## Crystals of four elements and their calculated minimum direct gap and effective hole mass

The table summarizes the minimum direct gap and effective hole mass computed for 11 crystals of four elements, using the PBE method as implemented in CP2K 2026.2. The geometries used here were obtained from an earlier relaxation with PBEsol. The mean atomic mass is not a calculated result but follows directly from the chemical formula.

```
crystal	mean atomic mass (u)	minimum direct gap (eV)	hole mass (mₑ)
Si2GeSnO8 (Imm2)	31.3	2.42	1.4
HfSi2GeO8 (I-4m2)	36.3	1.49	1.9
ScGa2InO6 (P-3m1)	39.5	2.35	2.3
La2MgTiO6 (P4/mmm)	44.6	1.90	1.0
SrSc2HfO6 (Imm2)	45.2	3.92	1.2
Y2Sc2InN5 (R-3m)	45.3	1.21	0.4
Al4InAs3P2 (R3m)	50.9	1.21	0.3
AlGa5As3P3 (Pmm2)	57.8	1.30	0.2
Ba2ZrHfO6 (Fm-3m)	64.0	3.34	1.1
HfSnPb3O7 (I4mm)	85.9	2.03	1.0
Hf2NiPtSn2 (R3m)	141.4	1.16	0.5
```

As a general tendency, crystals whose effective hole mass is larger also have a larger minimum direct gap. An exception is provided by HfSi2GeO8 and Ba2ZrHfO6: HfSi2GeO8 has the larger effective hole mass (1.9 mₑ against 1.1 mₑ), yet its minimum direct gap is smaller (1.49 eV against 3.34 eV). A mean minimum direct gap of 2.49 eV is found for the 7 crystals that contain oxygen, and of 1.22 eV for the others.